For 15 crystals that contain arsenic, effective hole mass and minimum direct gap were computed with GPAW 26.7.0 at the r2SCAN level and are collected below. Before the present calculations, each structure was relaxed with PBE.

```
crystal             hole mass (mₑ)  minimum direct gap (eV)
Al2GaAsP2 (Cm)                 0.3                     1.95
Al3AsP2 (Pmm2)                 0.4                     1.80
Al4As3P (P3m1)                 0.3                     2.20
AlGa5As6 (Cm)                  0.1                     0.84
Al3Ga2As3P2 (Imm2)             0.3                     1.71
Al3Sb2As (P3m1)                0.2                     0.76
Al4AsP3 (Cm)                   0.3                     2.07
Al2Ga2AsP3 (Cm)                0.3                     1.66
Al2Ga2Sb3As (Cm)               0.1                     0.63
Ga7InAs3P5 (Cm)                0.2                     1.27
AlGa5As2P4 (P3m1)              0.2                     1.23
AlGa3AsP3 (Cm)                 0.2                     1.76
Al10SbAsP8 (Pm)                0.3                     0.73
Al2GaSb2As (P3m1)              0.1                     0.47
RuAsP (Pmn2_1)                 0.3                     1.02
```

Across the set, minimum direct gap spans 0.47 eV (Al2GaSb2As) to 2.20 eV (Al4As3P). Where the effective hole mass is larger, the minimum direct gap is usually larger too. Compared with AlGa3AsP3, Al10SbAsP8 has a larger effective hole mass (0.3 mₑ versus 0.2 mₑ) and yet a smaller minimum direct gap (0.73 eV versus 1.76 eV). Al3AsP2 and Al4As3P also deviate from this trend. Although Al3AsP2 has the larger effective hole mass (0.4 mₑ against 0.3 mₑ for Al4As3P), its minimum direct gap is smaller, at 1.80 eV compared with 2.20 eV. A mean minimum direct gap of 0.65 eV is found for the 4 crystals that contain antimony. The remaining crystals average 1.59 eV. Calculations of this kind do not show whether all of these crystals can be made, and some exist only on paper.